**Defect formation energy, maximum shift of a host atom and outward shift of the neighbours of point defects in crystals that contain tellurium**

Here we give the defect formation energy, maximum shift of a host atom and outward shift of the neighbours for 6 point defects in crystals that contain tellurium. These are calculated values, obtained with PBE+D4 in CP2K 2026.2.

\begin{tabular}{lrrrrr}
\hline
crystal & crystal structure & defect & defect formation energy (eV) & max. shift of a host atom (Å) & mean outward shift of neighbours (Å) \\
\hline
Cd4Te2SeS & R3m & Se vacancy, cell of 31 atoms & 2.637 & 1.0 & -0.20 \\
Cd8Te6SeS & Pmm2 & Cd vacancy (next to 1 Se and 3 Te), cell of 31 atoms & 2.475 & 0.4 & -0.37 \\
Cd5HgTe3S3 & Pm & Cd vacancy (site 2 of 5), cell of 23 atoms & 2.276 & 1.3 & -0.37 \\
ZnCd2Te2Se & P3m1 & Zn vacancy, cell of 23 atoms & 2.166 & 0.4 & -0.20 \\
Cd3Hg2Te3Se2 & R3m & Se vacancy (next to 1 Cd and 3 Hg), cell of 29 atoms & 1.354 & 1.8 & -0.07 \\
BiSb3Te6 & Cm & Te vacancy (site 4 of 6), cell of 29 atoms & 1.328 & 0.2 & -0.13 \\
\hline
\end{tabular}

Where the outward shift of the neighbours is larger, the defect formation energy is usually lower. The trend has exceptions. The Se vacancy in Cd4Te2SeS has a larger outward shift of the neighbours than the Cd vacancy in Cd5HgTe3S3 (-0.20 Å against -0.37 Å), yet its defect formation energy, 2.637 eV, is higher than that of the Cd vacancy in Cd5HgTe3S3, 2.276 eV. Of all the crystals in the table, the Se vacancy in Cd4Te2SeS has the highest defect formation energy (2.637 eV) and the Te vacancy in BiSb3Te6 has the lowest defect formation energy (1.328 eV). The defect energies are given for neutral defects, with atoms exchanged with the pure elements.